We calculated the densities of states near the Fermi level of 13 crystals that contain selenium with LDA, using Elk. The results are collected in the table. All calculations started from structures that had been relaxed with rev-vdW-DF2. The column for mean atomic mass came from the formula alone, not from the calculations.

| crystal | structure | DOS within 0.2 eV of the Fermi level (states/eV per atom) | mean atomic mass (u) |
|---|---|---|---|
| VMoTe3Se | P3m1 | 0.432 | 101 |
| FeSe | rock salt | 1.890 | 67 |
| TaMoTeSe3 | P3m1 | 0.603 | 107 |
| TiWSe2S2 | P3m1 | 0.272 | 76 |
| TaWTe2Se2 | P-6m2 | 0.560 | 130 |
| Cd3SnTe2Se2 | P4mm | 0.264 | 109 |
| ReWSe4 | P-6m2 | 0.616 | 114 |
| ZrSnSe4 | P2/m | 0.282 | 88 |
| PtMoTe3Se | P3m1 | 0.532 | 125 |
| TiWSe4 | P-6m2 | 0.275 | 91 |
| TaMoSe4 | P-6m2 | 0.441 | 99 |
| NbWSe2S2 | P3m1 | 0.490 | 83 |
| NbWSe4 | P-6m2 | 0.483 | 99 |

Across the table, the density of states near the Fermi level gave no clear indication of the mean atomic mass. Of the crystals in the table, FeSe had the highest density of states near the Fermi level (1.890 states/eV per atom) and Cd3SnTe2Se2 the lowest density of states near the Fermi level (0.264 states/eV per atom).